Bulk modulus, Debye temperature and mean nearest-neighbour distance for a set of crystals that contain vanadium

Using UPET at the PET-MAD-S 1.6 level, we obtained the bulk modulus, Debye temperature and mean nearest-neighbour distance of 13 crystals that contain vanadium, as listed below. The column of mean atomic masses follows from the composition alone and required no calculation.

```
crystal,structure,bulk modulus (GPa),elastic Debye temperature (K),mean nearest-neighbour distance (Å),mean atomic mass (u)
VWB4,Pmmm,252,706.41,1.9251,46.34
NbVB4,Immm,221,930.64,1.9582,31.18
VMoC,I-4m2,209,529.94,1.9887,52.97
NbV2CN2,Amm2,245,706.59,2.0426,39.14
Nb2VCN2,I4/mmm,254,585.24,2.1006,46.13
NbV2C3,Immm,249,728.12,2.1058,38.47
HfTiVN3,P-3m1,256,614.38,2.1286,53.22
Zr2HfV2N5,R-3m,247,611.84,2.1702,53.29
HfTi2VSi8,C222,136,622.44,2.5109,45.82
ZrV3Rh12,Im-3m,231,476.02,2.6470,92.44
VMoGe4,Cmme,148,535.59,2.6509,72.90
VZn2Al,P4/mmm,120,478.78,2.6520,52.17
VPdPt,Pmmm,204,352.42,2.6688,117.48
```

A higher mean atomic mass mostly goes together with a lower Debye temperature. One departure from this trend involves Zr2HfV2N5 and VZn2Al: although the mean atomic mass of Zr2HfV2N5 is higher (53.29 u versus 52.17 u), its Debye temperature, 611.84 K, is higher than that of VZn2Al, 478.78 K. In HfTiVN3 and Nb2VCN2 we find one more exception: HfTiVN3 has the higher mean atomic mass (53.22 u vs. 46.13 u), while its Debye temperature is higher (614.38 K vs. 585.24 K). The 4 crystals that contain niobium have a mean Debye temperature of 737.65 K, compared with 547.54 K for the rest. Of all entries, NbVB4 has the highest Debye temperature (930.64 K) and VPdPt the lowest (352.42 K).

Not all of these crystals are necessarily accessible, since calculations of this kind do not address whether they can be made, and some exist only on paper.